Point defects in crystals that contain hafnium, calculated maximum atomic spin moment, change in volume per atom and gap between filled and empty levels

The following maximum atomic spin moment, change in volume per atom and gap between filled and empty levels of 11 point defects in crystals that contain hafnium come from calculations I ran in the unnamed code with r2SCAN.

```json
[
  {"crystal": "ZrHfO4", "crystal structure": "I-4m2", "defect": "20% Y", "max. spin moment of an atom (μB)": 0.15, "change in volume (%)": 2.1, "gap between filled and empty levels (eV)": 0.000},
  {"crystal": "BaSrHf2O6", "crystal structure": "Cmmm", "defect": "25% Fe", "max. spin moment of an atom (μB)": 3.38, "change in volume (%)": -4.0, "gap between filled and empty levels (eV)": 0.000},
  {"crystal": "Hf3SiO8", "crystal structure": "Immm", "defect": "Nb-doped, cell of 48 atoms", "max. spin moment of an atom (μB)": 0.46, "change in volume (%)": 2.4, "gap between filled and empty levels (eV)": 0.457},
  {"crystal": "SrHfO3", "crystal structure": "I4/mcm", "defect": "K-doped, cell of 30 atoms", "max. spin moment of an atom (μB)": 0.08, "change in volume (%)": 0.8, "gap between filled and empty levels (eV)": 0.000},
  {"crystal": "HfO2", "crystal structure": "P4_2/nmc", "defect": "6.25% Fe", "max. spin moment of an atom (μB)": 3.23, "change in volume (%)": 0.8, "gap between filled and empty levels (eV)": 1.150},
  {"crystal": "Hf3Ge3N8", "crystal structure": "Imm2", "defect": "3.12% C", "max. spin moment of an atom (μB)": 0.40, "change in volume (%)": 0.6, "gap between filled and empty levels (eV)": 0.936},
  {"crystal": "HfNb3O6", "crystal structure": "R-3", "defect": "As-doped, cell of 40 atoms", "max. spin moment of an atom (μB)": 0.21, "change in volume (%)": 2.2, "gap between filled and empty levels (eV)": 0.297},
  {"crystal": "La2MgHfO6", "crystal structure": "P2_1/c", "defect": "N-doped, cell of 40 atoms", "max. spin moment of an atom (μB)": 0.69, "change in volume (%)": 0.5, "gap between filled and empty levels (eV)": 1.291},
  {"crystal": "HfTi3O8", "crystal structure": "Immm", "defect": "V-doped, cell of 36 atoms", "max. spin moment of an atom (μB)": 0.79, "change in volume (%)": -0.5, "gap between filled and empty levels (eV)": 0.434},
  {"crystal": "ZrHfTi2O8", "crystal structure": "Cmm2", "defect": "12.5% V", "max. spin moment of an atom (μB)": 0.80, "change in volume (%)": -0.3, "gap between filled and empty levels (eV)": 0.869},
  {"crystal": "HfSn3O8", "crystal structure": "C222", "defect": "V-doped, cell of 48 atoms", "max. spin moment of an atom (μB)": 0.81, "change in volume (%)": -1.3, "gap between filled and empty levels (eV)": 0.834}
]
```

I see a general tendency for the change in volume per atom to decrease as the maximum atomic spin moment increases. Nb-doped Hf3SiO8 and K-doped SrHfO3 go against this: Nb-doped Hf3SiO8 has the larger maximum atomic spin moment of the two (0.46 μB against 0.08 μB), yet its change in volume per atom is larger (2.4 % against 0.8 %).